Distance to the site's neighbours and change in volume per atom computed for point defects in crystals that contain silicon

For 10 point defects in crystals that contain silicon, the distance to the site's neighbours and change in volume per atom given below were obtained from PET-OMAD-S calculations performed with UPET.

| crystal | crystal structure | defect | mean distance to neighbours (Å) | change in volume (%) |
|---|---|---|---|---|
| TiSi2 | Cmcm | 12.5% Sb | 2.874 | 6.794 |
| Ta2Si3C5 | R3m | 11.1% Ga | 2.063 | 1.236 |
| SiGeO4 | P-42_1m | Ga-doped, cell of 24 atoms | 1.935 | 1.129 |
| TaSiC2 | P3m1 | 8.33% In | 2.202 | 0.576 |
| NbSi2 | P6_422 | 5.56% As | 2.870 | 0.535 |
| Ni2Si | Pnma | 12.5% Al | 2.449 | 0.528 |
| ZrTiSi2 | Pmn2_1 | 6.25% Ge | 2.661 | 0.396 |
| Si7Ge | Pm | Ga-doped, cell of 32 atoms | 2.374 | 0.218 |
| Mo3Si | Pm-3n | 4.17% W | 2.825 | 0.106 |
| Si5Ge | P3m1 | P-doped, cell of 36 atoms | 2.325 | -0.798 |

A comparison of the change in volume per atom with the distance to the site's neighbours reveals no clear trend for the crystals listed. Among the crystals considered, TiSi2 with 12.5% Sb has the largest change in volume per atom (6.794 %) and P-doped Si5Ge the smallest (-0.798 %).